**Computed band gaps across crystals of four elements**

The values below are band gaps of 10 crystals of four elements, computed with PBE as implemented in CP2K. Before these calculations, all structures had been relaxed with PBEsol. Unlike the other columns, the mean atomic mass comes directly from the formula, not from the calculations. Measured band gaps are usually larger than those obtained with PBE.

<table>
<tr><th>crystal</th><th>structure</th><th>mean atomic mass (u)</th><th>band gap (eV)</th></tr>
<tr><td>SrTiAl2O6</td><td>R32</td><td>29</td><td>1.89</td></tr>
<tr><td>AlFe4GeO8</td><td>F-43m</td><td>32</td><td>0.00</td></tr>
<tr><td>Mg2GeSnO6</td><td>Cm</td><td>34</td><td>0.31</td></tr>
<tr><td>YAl3In2N6</td><td>Cm</td><td>40</td><td>1.58</td></tr>
<tr><td>HfTi2Cr2N5</td><td>R3m</td><td>45</td><td>0.00</td></tr>
<tr><td>TiNb2CN2</td><td>Imm2</td><td>46</td><td>0.00</td></tr>
<tr><td>W2MoTeO12</td><td>Pmmm</td><td>49</td><td>0.26</td></tr>
<tr><td>Si5Ge2Sn2C</td><td>Imm2</td><td>54</td><td>0.00</td></tr>
<tr><td>WGe3Pb3O12</td><td>R3</td><td>64</td><td>3.65</td></tr>
<tr><td>Zr3CuPd3Si2</td><td>P-62m</td><td>79</td><td>0.00</td></tr>
</table>

The mean atomic mass does not follow the band gap in any clear way here.